Crystals of space group P6/mmm: formation energy, density and mean nearest-neighbour distance

Values for formation energy, density and mean nearest-neighbour distance of 10 crystals of space group P6/mmm come from MACE-MPA-0 calculations run in MACE.

```
crystal   formation energy (eV/atom)  density (g/cm³)  mean nearest-neighbour distance (Å)
KFe2Hg9                         0.18             10.3                                 2.91
GdNi5                          −0.31              9.1                                 2.50
CoSb                            0.01              8.7                                 2.60
YMn6Sn6                        −0.18              7.8                                 2.80
YCo5                           −0.10              7.7                                 2.50
Ni6MoSi6                       −0.47              6.7                                 2.38
KIn9Ni2                        −0.13              6.6                                 2.85
ScGa2                          −0.56              5.7                                 2.67
CaGe2                          −0.37              4.3                                 2.82
ScAl2                          −0.46              3.0                                 2.72
```

The highest formation energy belongs to KFe2Hg9 (0.18 eV/atom) and the lowest to ScGa2 (−0.56 eV/atom). The formation energy and the density tend to move together: higher formation energy, higher density. YCo5 and GdNi5 go against this: YCo5 has the higher formation energy (−0.10 eV/atom vs −0.31 eV/atom), yet its density is lower (7.7 g/cm³ vs 9.1 g/cm³). CaGe2 and Ni6MoSi6 also break the trend: CaGe2 has the higher formation energy (−0.37 eV/atom against −0.47 eV/atom), yet its density is lower (4.3 g/cm³ against 6.7 g/cm³).